## The ionisation energy, electron affinity, mean nearest-neighbour distance and band gap of films that contain oxygen

The table below collects the ionisation energy, electron affinity, mean nearest-neighbour distance and band gap of 15 films that contain oxygen, all of which were calculated with PBE in the unnamed plane-wave code.

| crystal | crystal structure | film | ionisation energy (eV) | electron affinity (eV) | mean nearest-neighbour distance (Å) | band gap (eV) |
|---|---|---|---|---|---|---|
| Li2Nb2SO5(10-11) | – | 9 Å, S at the surface | 6.976 | 4.500 | 1.951 | 2.475 |
| Li2NbBiO6(11-20) | R-3 | 5.3 Å | 6.734 | 5.617 | 1.952 | 1.117 |
| Li2GeO3(100) | Cmc2_1 | 9.7 Å | 6.227 | 2.569 | 1.809 | 3.658 |
| SrCaTi2O6(100) | I-42m | 10.9 Å | 6.192 | 3.568 | 1.987 | 2.624 |
| Ta2O5(100) | Cmmm | 9.7 Å | 6.125 | 3.831 | 1.927 | 2.295 |
| Sr2HfSnO6(100) | I4/m | 11.5 Å | 5.995 | 3.334 | 2.136 | 2.660 |
| Sr2ZrSnO6(100) | P4/mbm | 5.8 Å | 5.436 | 2.750 | 2.101 | 2.686 |
| ZrO2(100) | P4_2/nmc | 5.4 Å | 4.950 | 2.301 | 2.062 | 2.649 |
| In2WO6(001) | P4_2/mnm | 19.3 Å | 4.781 | 3.464 | 1.981 | 1.317 |
| MgO(110) | rock salt | 6.0 Å | 4.739 | 2.773 | 2.009 | 1.966 |
| Lu2Si3N4O3(100) | P-42_1m | 7.6 Å | 4.481 | 3.227 | 1.731 | 1.254 |
| RbScO2(11-20) | P6_3/mmc | 6.6 Å | 3.301 | 0.997 | 2.195 | 2.305 |
| La2ScFeO6(11-20) | P-6m2 | 7.6 Å | 3.203 | 2.942 | 2.021 | 0.261 |
| Ba2MnO3(001) | C2/c | 6.3 Å | 2.090 | 1.744 | 2.157 | 0.346 |
| Ba2PdO3(100) | Immm | 3.9 Å | 1.736 | 1.270 | 2.213 | 0.466 |

As a rough tendency, rather than a strict rule, the ionisation energy is higher for those crystals whose electron affinity is larger. An exception can be seen in In2WO6(001) compared with Li2GeO3(100), since In2WO6(001) has a larger electron affinity (3.464 eV as opposed to 2.569 eV) but a lower ionisation energy (4.781 eV as opposed to 6.227 eV).

Of all the crystals listed, Li2NbBiO6(11-20) shows the largest electron affinity (5.617 eV), while the smallest electron affinity belongs to RbScO2(11-20) (0.997 eV). The mean electron affinity is 4.229 eV among the 3 crystals that contain lithium and 2.683 eV among those that do not.